The volume per atom and density of 12 crystals of space group Fmm2 were calculated with PBE, using the unnamed code, and are collected in the table. The mean atomic mass column is obtained from the formula, not from the calculations.

\begin{tabular}{lrrr}
\hline
crystal & volume per atom (Å³) & density (g/cm³) & mean atomic mass (u) \\
\hline
NiO & 13.45 & 4.611 & 37.3 \\
ScAl7N8 & 10.40 & 3.452 & 21.6 \\
CuF3 & 13.61 & 3.677 & 30.1 \\
SnPb3S4 & 26.89 & 6.705 & 108.6 \\
GeSb2Te4 & 34.16 & 5.741 & 118.1 \\
SiC & 16.26 & 2.047 & 20.0 \\
Mg2C3 & 11.14 & 2.523 & 16.9 \\
RuSi6 & 14.88 & 4.297 & 38.5 \\
ZnCd3Se2S2 & 26.18 & 4.953 & 78.1 \\
P & 17.68 & 2.909 & 31.0 \\
Zn3S2 & 20.23 & 4.273 & 52.1 \\
Al6W & 17.92 & 4.577 & 49.4 \\
\hline
\end{tabular}

The extremes of density are SnPb3S4 with 6.705 g/cm³ and SiC with 2.047 g/cm³. Where the mean atomic mass is higher, the density is mostly higher too.

Zn3S2 and NiO go against this: Zn3S2 has the higher mean atomic mass (52.1 u against 37.3 u), yet its density is lower (4.273 g/cm³ against 4.611 g/cm³). Density is mass per volume, and here the volume decides it: 20.23 Å³ per atom in Zn3S2 against 13.45 Å³ in NiO. Hence Zn3S2 is less dense despite its heavier atoms.